Listed here are the density, band gap and mean nearest-neighbour distance of 17 crystals that contain nitrogen, as obtained from rSCAN calculations run in GPAW 26.7.0. The mean atomic mass is given by the formula of each crystal and was not computed.

```
crystal               density (g/cm³)  mean atomic mass (u)  band gap (eV)  mean nearest-neighbour distance (Å)
Al3P2N (P3m1)                     2.6                 26.15            0.6                                 2.13
Mg3PN (Pm-3m)                     2.7                 23.58            2.2                                 2.25
ScAlN2 (P3m1)                     3.4                 24.99            3.6                                 1.94
ScAlN2 (P-6m2)                    3.6                 24.99            2.2                                 2.03
Mg3SbN (Pm-3m)                    4.2                 41.74            1.2                                 2.35
Ga4P3N (Cm)                       4.4                 48.23            0.0                                 2.18
B3AsN2 (P3m1)                     4.5                 22.56            0.0                                 1.63
LiZnN (half-Heusler)              5.0                 28.78            1.1                                 2.11
YAlN2 (P4/mmm)                    5.0                 35.98            0.9                                 2.28
InAlN2 (P3m1)                     5.5                 42.45            1.4                                 1.95
Ga3InN4 (P-43m)                   6.3                 47.50            1.4                                 2.00
ScInN2 (P4/mmm)                   6.5                 46.95            1.0                                 2.28
LuYN2 (P-3m1)                     8.7                 72.97            0.4                                 2.40
Ta3Nb3C2N4 (P-3m1)               11.5                 75.13            0.0                                 2.18
WN (zinc blende)                 13.2                 98.92            0.0                                 2.01
WN (wurtzite)                    14.1                 98.92            0.0                                 1.99
TaN (rock salt)                  15.3                 97.48            0.0                                 2.20
```

The density ranges from 2.6 g/cm³ for Al3P2N to 15.3 g/cm³ for TaN. There is a tendency for the density to be higher when the mean atomic mass is higher.

Compare Al3P2N with B3AsN2. The mean atomic mass of Al3P2N is higher (26.15 u against 22.56 u), while its density is lower (2.6 g/cm³ against 4.5 g/cm³), contrary to the tendency. The volume per atom of Al3P2N is 16.857 Å³, that of B3AsN2 only 8.281 Å³. This difference accounts for the lower density of Al3P2N, despite its heavier atoms, because density is the mean atomic mass divided by the volume per atom. The mean density is 3.2 g/cm³ for the 3 crystals that contain phosphorus and 7.6 g/cm³ for all others.